### A survey of density of states near the Fermi level and elastic constant C13 in crystals of space group P4/mmm

The table below lists the density of states near the Fermi level and elastic constant C13 of 10 crystals of space group P4/mmm, all calculated with WC in SIESTA.

<table>
<tr><th>crystal</th><th>DOS within 0.2 eV of the Fermi level (states/eV per atom)</th><th>C13 (GPa)</th></tr>
<tr><td>TiAl</td><td>0.925</td><td>92</td></tr>
<tr><td>TiGa</td><td>0.705</td><td>92</td></tr>
<tr><td>CaFeO2</td><td>0.421</td><td>51</td></tr>
<tr><td>Al2NiRu</td><td>0.358</td><td>133</td></tr>
<tr><td>Cd2Rh</td><td>0.340</td><td>82</td></tr>
<tr><td>MgPd</td><td>0.337</td><td>97</td></tr>
<tr><td>MgZn</td><td>0.309</td><td>51</td></tr>
<tr><td>BaCa2PbSe</td><td>0.187</td><td>6</td></tr>
<tr><td>SrCaPI</td><td>0.124</td><td>11</td></tr>
<tr><td>CaCdO2</td><td>0.091</td><td>3</td></tr>
</table>

Of the crystals in the table, TiAl has the highest density of states near the Fermi level, at 0.925 states/eV per atom, and CaCdO2 the lowest, at 0.091 states/eV per atom. The density of states near the Fermi level and the elastic constant C13 broadly go together: where the density of states near the Fermi level is higher, the elastic constant C13 is usually higher as well. One exception is CaFeO2: its density of states near the Fermi level of 0.421 states/eV per atom is higher than that of MgPd (0.337 states/eV per atom), but its elastic constant C13, 51 GPa, is lower than the 97 GPa of MgPd.